Maximum zone-centre phonon frequency without LO shift, mean nearest-neighbour distance and density across crystals that contain silicon

Here are maximum zone-centre phonon frequency without LO shift, mean nearest-neighbour distance and density for 16 crystals that contain silicon. All values come from SevenNet-0 calculations run in SevenNet 0.13.0.

```
crystal	structure	max. phonon at Γ, no LO shift (cm⁻¹)	mean nearest-neighbour distance (Å)	density (g/cm³)
Si3Ge	Imm2	391.62	2.383	3.06
NiPdSiGe	P4mm	277.66	2.486	7.95
WSiGeO6	P2	1032.77	1.698	3.82
HfCo2MoSi2	Pmc2_1	394.45	2.396	9.14
Ni3Si5Sb	P3m1	371.46	2.342	5.52
Lu2SiGeO7	Pm	964.26	1.772	6.57
NbSi6C7	R3m	837.34	1.904	3.73
Pd2SiGe	Pmc2_1	303.74	2.479	8.27
TiSiC2	Pmc2_1	749.23	1.910	3.59
SiSn	P3m1	403.26	2.561	4.49
VSi2	I4/mmm	364.09	2.553	4.62
ZrCoNiSi2	I-4m2	471.09	2.386	6.41
W2MoSi6	C2/m	340.59	2.612	8.53
SiGe	R-3m	363.10	2.393	3.83
Co2IrSi6	I4/mmm	377.59	2.349	6.39
Ni3Si5P	P3m1	369.82	2.315	4.79
```

Roughly speaking, maximum zone-centre phonon frequency without LO shift runs against mean nearest-neighbour distance: a larger mean nearest-neighbour distance mostly goes with a lower maximum zone-centre phonon frequency without LO shift. Not every pair follows it. For SiSn the mean nearest-neighbour distance is 2.561 Å and for SiGe it is 2.393 Å, but the maximum zone-centre phonon frequency without LO shift of SiSn (403.26 cm⁻¹) is higher than that of SiGe (363.10 cm⁻¹). The maximum zone-centre phonon frequency without LO shift runs from 277.66 cm⁻¹ for NiPdSiGe up to 1032.77 cm⁻¹ for WSiGeO6.